# Density, volume per atom and density of states near the Fermi level calculated for crystals that contain nickel

We report here the density, volume per atom and density of states near the Fermi level of 9 crystals that contain nickel, as calculated at the r2SCAN+SOC level in the unnamed plane-wave code.

\begin{tabular}{lrrrr}
\hline
crystal & structure & density (g/cm³) & volume per atom (Å³) & DOS within 0.2 eV of the Fermi level (states/eV per atom) \\
\hline
Hf2Ni & I4/mcm & 13.02 & 17.68 & 0.857 \\
NiBi & NiAs type & 11.53 & 19.28 & 0.664 \\
Ni3Sn & P6\_3/mmc & 9.77 & 12.53 & 0.577 \\
NiPtSi2 & Pmc2\_1 & 9.57 & 13.44 & 0.222 \\
Ta2Al3Ni & R-3m & 9.51 & 14.60 & 0.494 \\
In3Ni2 & P-3m1 & 8.72 & 17.59 & 0.333 \\
CoNiSi2 & Pmc2\_1 & 6.18 & 11.68 & 0.298 \\
BaZn2Ni & R3m & 6.03 & 22.48 & 0.630 \\
AlNi & P2\_13 & 5.93 & 11.99 & 0.270 \\
\hline
\end{tabular}

Of the crystals considered, BaZn2Ni has the largest volume per atom, at 22.48 Å³, whereas CoNiSi2, at 11.68 Å³, has the smallest. Crystals with a higher density of states near the Fermi level generally have a larger volume per atom as well. The comparison of Hf2Ni with BaZn2Ni runs counter to this trend. Although Hf2Ni has the higher density of states near the Fermi level of the two (0.857 states/eV per atom against 0.630 states/eV per atom), its volume per atom is smaller (17.68 Å³ against 22.48 Å³). Ni3Sn and In3Ni2 likewise run against the trend, since Ni3Sn has the higher density of states near the Fermi level (0.577 states/eV per atom against 0.333 states/eV per atom) but a smaller volume per atom (12.53 Å³ against 17.59 Å³).